**Poisson's ratio, elastic constant C13 and shear modulus of crystals of two elements**

Each of the 15 crystals of two elements in the table was calculated with SevenNet-l3i5+D3(BJ) using SevenNet, and the columns give their Poisson's ratio, elastic constant C13 and shear modulus.

| crystal | structure | Poisson's ratio | C13 (GPa) | shear modulus (GPa) |
|---|---|---|---|---|
| SiC | P6_3mc | 0.26 | 97 | 125 |
| MoS2 | R3m | 0.30 | 19 | 32 |
| MoS2 | P6_3/mmc | 0.31 | 17 | 29 |
| GaAs | wurtzite | 0.31 | 37 | 27 |
| HfSe2 | CdI2 type | 0.26 | 16 | 22 |
| ZrSe2 | CdI2 type | 0.27 | 17 | 21 |
| Bi2S3 | R-3m | 0.28 | 24 | 19 |
| CdTe | wurtzite | 0.38 | 30 | 10 |
| Mg3Bi2 | P-3m1 | 0.40 | 37 | 10 |
| HgBr | I4/mmm | 0.32 | 11 | 8 |
| HgCl | I4/mmm | 0.32 | 10 | 7 |
| NaN3 | R-3m | 0.40 | 25 | 7 |
| CsN3 | P4/mmm | 0.35 | 11 | 6 |
| PBr3 | P6_3 | 0.28 | 6 | 4 |
| PCl3 | P6_3 | 0.32 | 5 | 3 |

If the crystals are compared in pairs, the one with the higher elastic constant C13 mostly has the higher shear modulus too. Mg3Bi2 and MoS2 (P6_3/mmc) show that the rule can fail. The elastic constant C13 is higher for Mg3Bi2 (37 GPa) than for MoS2 (P6_3/mmc) (17 GPa), whereas the shear modulus is lower for Mg3Bi2 (10 GPa) than for MoS2 (P6_3/mmc) (29 GPa). Another case of this kind is NaN3 compared with HfSe2. Although the elastic constant C13 of NaN3 (25 GPa) is higher than that of HfSe2 (16 GPa), the shear modulus of NaN3 (7 GPa) is lower than that of HfSe2 (22 GPa). The highest elastic constant C13 in the table belongs to SiC (97 GPa), the lowest to PCl3 (5 GPa).